We ran PBE calculations in VASP 6.6.1 for 13 crystals that contain lithium. The table shows the resulting band gap and formation energy. Unlike the other columns, the mean atomic mass follows directly from the formula.

```
crystal       structure  band gap (eV)  formation energy (eV/atom)  mean atomic mass (u)
Li4CuAgBi2          R3m          0.000                     −0.3318                  77.1
LiTi4CuAg2         P4mm          0.000                     −0.0469                  59.7
LiInO2            P-6m2          0.454                     −1.6749                  38.4
NaLiC2             C2/c          3.485                      0.0690                  13.5
LiMgAuPd          F-43m          0.000                     −0.5341                  83.7
Li4AgI5          I4/mmm          1.499                     −1.0898                  77.0
Li2NbCr3O8         R-3m          0.319                     −2.2202                  27.9
Li4GeS2O2          Cmcm          1.916                     −1.4476                  21.8
LiHf2AlO6          Pmm2          2.244                     −2.9023                  48.7
Li3Au             Fm-3m          0.000                     −0.4141                  54.4
KNaLi2I2Cl2         R3m          3.428                     −1.5654                  50.1
Li2CeAs2          P-3m1          0.619                     −0.9923                  60.8
LiPd3        Cu3Au type          0.000                     −0.2670                  81.5
```

NaLiC2 and KNaLi2I2Cl2 match closely in band gap, at 3.485 eV and 3.428 eV. In mean atomic mass they differ clearly, at 13.5 u and 50.1 u. The band gap and the mean atomic mass mostly run against each other: a larger band gap usually means a lower mean atomic mass. Li4AgI5 and Li2NbCr3O8 break the trend. With 1.499 eV, the band gap of Li4AgI5 is larger than the 0.319 eV of Li2NbCr3O8. The mean atomic mass of Li4AgI5 is higher, though: 77.0 u against 27.9 u.

Measured band gaps are usually larger than those from PBE.